In this exercise we look at 7 films with (10-10) faces that contain nitrogen. Their surface energy, density of states near the Fermi level, work function and mean nearest-neighbour distance were calculated with r2SCAN, using the unnamed code, and are listed in the table.

```
crystal,crystal structure,film,surface energy (J/m²),DOS within 0.2 eV of the Fermi level (states/eV per atom),work function (eV),mean nearest-neighbour distance (Å)
MgSc2N(10-10),P6_3/mmc,13.9 Å,1.5,0.875,3.223,2.42
Cr2N(10-10),P-31m,12.3 Å,2.6,0.870,4.311,1.89
VMoN2(10-10),P-3m1,9.6 Å,2.3,0.477,4.294,2.03
TaMo3N4(10-10),P-3m1,9.9 Å,2.2,0.470,4.663,2.13
MoN(10-10),P6_3/mmc,5.0 Å,2.1,0.446,4.474,2.08
Ti3CN2(10-10),P-3m1,5.2 Å,3.2,0.435,3.882,1.93
WMoN2(10-10),P-3m1,9.8 Å,2.0,0.365,4.292,2.11
```

Looking at the mean nearest-neighbour distance column, the largest value belongs to MgSc2N(10-10) (2.42 Å) and the smallest to Cr2N(10-10) (1.89 Å). In most cases, a crystal with a larger mean nearest-neighbour distance has a lower surface energy. Compare TaMo3N4(10-10) with MoN(10-10). The mean nearest-neighbour distance of TaMo3N4(10-10) is larger (2.13 Å against 2.08 Å), while its surface energy is higher (2.2 J/m² against 2.1 J/m²).